The table below lists the maximum zone-centre phonon frequency without LO shift, lattice parameter a, formation energy and density of 8 crystals of the CdI2 type, calculated with LDA in VASP 6.6.1.

<table>
<tr><th>crystal</th><th>max. phonon at Γ, no LO shift (cm⁻¹)</th><th>a (Å)</th><th>formation energy (eV/atom)</th><th>density (g/cm³)</th></tr>
<tr><td>Li2H</td><td>762.5</td><td>2.768</td><td>-0.33</td><td>0.768</td></tr>
<tr><td>MgAl2</td><td>284.1</td><td>2.943</td><td>0.02</td><td>2.445</td></tr>
<tr><td>SnS2</td><td>337.1</td><td>3.635</td><td>-0.53</td><td>4.658</td></tr>
<tr><td>ZrSe2</td><td>252.9</td><td>3.698</td><td>-1.35</td><td>5.870</td></tr>
<tr><td>HfSe2</td><td>219.0</td><td>3.670</td><td>-1.33</td><td>7.989</td></tr>
<tr><td>MnFe2</td><td>303.2</td><td>2.401</td><td>-0.08</td><td>9.432</td></tr>
<tr><td>PtSe2</td><td>219.9</td><td>3.749</td><td>-0.42</td><td>10.107</td></tr>
<tr><td>Ag2H</td><td>472.9</td><td>2.889</td><td>0.10</td><td>10.295</td></tr>
</table>

The lattice parameter a is largest for PtSe2 and smallest for MnFe2, with values of 3.749 Å and 2.401 Å. The maximum zone-centre phonon frequency without LO shift and the lattice parameter a tend to move in opposite directions: a higher maximum zone-centre phonon frequency without LO shift usually comes with a smaller lattice parameter a. For Ag2H (maximum zone-centre phonon frequency without LO shift 472.9 cm⁻¹, lattice parameter a 2.889 Å) and MnFe2 (maximum zone-centre phonon frequency without LO shift 303.2 cm⁻¹, lattice parameter a 2.401 Å), the tendency fails: the higher maximum zone-centre phonon frequency without LO shift belongs to Ag2H, yet its lattice parameter a is larger. Averaged over the 3 crystals that contain selenium, the lattice parameter a is 3.706 Å, compared with 2.927 Å for the rest.